Table of density and mean nearest-neighbour distance for crystals of space group Cmmm that contain cadmium

The table lists the density and mean nearest-neighbour distance of 6 crystals of space group Cmmm that contain cadmium, calculated with MACE-MPA-0 in MACE. Only the formula is needed for the mean atomic mass, so it does not depend on the calculations.

| crystal | density (g/cm³) | mean nearest-neighbour distance (Å) | mean atomic mass (u) |
|---|---|---|---|
| VCdO3 | 4.1 | 1.9256 | 42 |
| CaAl8CdCo2 | 3.7 | 2.5265 | 41 |
| MgSc2V2Cd | 4.6 | 2.7925 | 55 |
| CdSn2Pb3S6 | 6.3 | 2.8293 | 97 |
| Al2CdBi2 | 7.0 | 2.9188 | 117 |
| Ga2CdBi2 | 8.1 | 2.9532 | 134 |

Without exception, the ranking by density matches the ranking by mean atomic mass. Looking at the density column, the highest value belongs to Ga2CdBi2 (8.1 g/cm³) and the lowest to CaAl8CdCo2 (3.7 g/cm³). These results say nothing about whether every crystal listed can actually be made. Some are known only on paper.